### Computed density of states near the Fermi level, net spin moment per atom and degree of spin polarisation near the Fermi level of crystals of four elements

The table lists the density of states near the Fermi level, net spin moment per atom and degree of spin polarisation near the Fermi level of 19 crystals of four elements, all calculated with WC in SIESTA 5.4.2. Geometries were taken from a prior relaxation with PBEsol.

```
crystal,structure,DOS within 0.2 eV of the Fermi level (states/eV per atom),net moment per atom (μB),degree of spin polarisation (%)
CoHgPb2O4,P4/mmm,0.523,0.231,49
Fe2RuBiO6,R3,0.520,0.100,87
VMnAsP,P3m1,0.674,0.425,7
Mn2Fe2Ni3Pt,Amm2,0.899,1.774,28
ScFe2RuO6,R3,0.381,0.100,78
FeCo2Ni2Pt3,P4mm,1.218,1.075,59
ZnCoPb2S4,P4/mmm,0.578,0.228,77
SrRu2PbO6,I-42m,0.575,0.287,25
Mn3Co3AsP2,P-6,0.532,1.025,59
MnAlFeAs,P2_1,0.582,0.785,59
Fe2CoPtB2,Cm,0.796,0.955,48
FeCo2NiB2,Fmm2,1.001,0.689,50
La2NiSiO6,P4/mmm,0.162,0.061,50
MgZn2CuO4,P3m1,0.405,0.054,41
Fe2CoPdB2,Cm,0.793,0.943,47
SrZrFe2O6,P4/mmm,0.479,0.458,59
BaLaFe2O6,Fm-3m,0.315,0.676,42
Ba2VCrS6,P-3m1,0.369,0.256,53
Mn3Ni3AsP2,P-6,0.648,0.784,55
```

On the whole, the net spin moment per atom is larger where the density of states near the Fermi level is higher. ZnCoPb2S4 and BaLaFe2O6 do not fit the pattern. With 0.578 states/eV per atom, ZnCoPb2S4 has a higher density of states near the Fermi level than BaLaFe2O6 with 0.315 states/eV per atom, yet the net spin moment per atom of ZnCoPb2S4 (0.228 μB) is smaller than that of BaLaFe2O6 (0.676 μB).

A mean net spin moment per atom of 1.268 μB is found for the 3 crystals that contain platinum, and of 0.444 μB for the rest. Of the crystals in the table, Mn2Fe2Ni3Pt has the largest net spin moment per atom, at 1.774 μB, and MgZn2CuO4 the smallest, at 0.054 μB.

These results do not indicate which of the crystals can be prepared. Some of them have so far existed only on paper.